# Calculated values: maximum gap near the Fermi level, outward shift of the neighbours and maximum atomic spin moment of lutetium vacancies

For 7 lutetium vacancies I calculated maximum gap near the Fermi level, outward shift of the neighbours and maximum atomic spin moment with PBEsol. The runs were done in VASP, and the results are in the table.

\begin{tabular}{lrrrrr}
\hline
crystal & crystal structure & defect & max. gap near the Fermi level (eV) & mean outward shift of neighbours (Å) & max. spin moment of an atom (μB) \\
\hline
LuPO4 & I4\_1/amd & Lu vacancy, cell of 35 atoms & 5.81 & 0.07 & 0.3 \\
Lu2MnS4 & spinel & Lu vacancy, cell of 27 atoms & 0.57 & 0.11 & 4.1 \\
LuAl3O6 & R3 & Lu vacancy, cell of 39 atoms & 4.89 & 0.12 & 0.4 \\
Lu2TaNbO8 & P2 & Lu vacancy (site 1 of 2), cell of 23 atoms & 3.06 & 0.17 & 0.5 \\
LuNbO4 & P2/c & Lu vacancy, cell of 23 atoms & 2.78 & 0.18 & 0.5 \\
LaLuO3 & P-3m1 & Lu vacancy, cell of 29 atoms & 4.16 & 0.21 & 0.2 \\
LuTaO4 & P2/c & Lu vacancy, cell of 23 atoms & 3.30 & 0.26 & 0.1 \\
\hline
\end{tabular}

The largest maximum atomic spin moment in the table belongs to the Lu vacancy in Lu2MnS4 (4.1 μB), the smallest to the Lu vacancy in LuTaO4 (0.1 μB). Sorting by maximum gap near the Fermi level roughly reverses the order by maximum atomic spin moment, with a larger maximum gap near the Fermi level usually meaning a smaller maximum atomic spin moment. Compare the Lu vacancy in LuPO4 with the Lu vacancy in LuTaO4: maximum gap near the Fermi level 5.81 eV against 3.30 eV, so the Lu vacancy in LuPO4 has the larger maximum gap near the Fermi level. Its maximum atomic spin moment, 0.3 μB, is still larger than the 0.1 μB of the Lu vacancy in LuTaO4.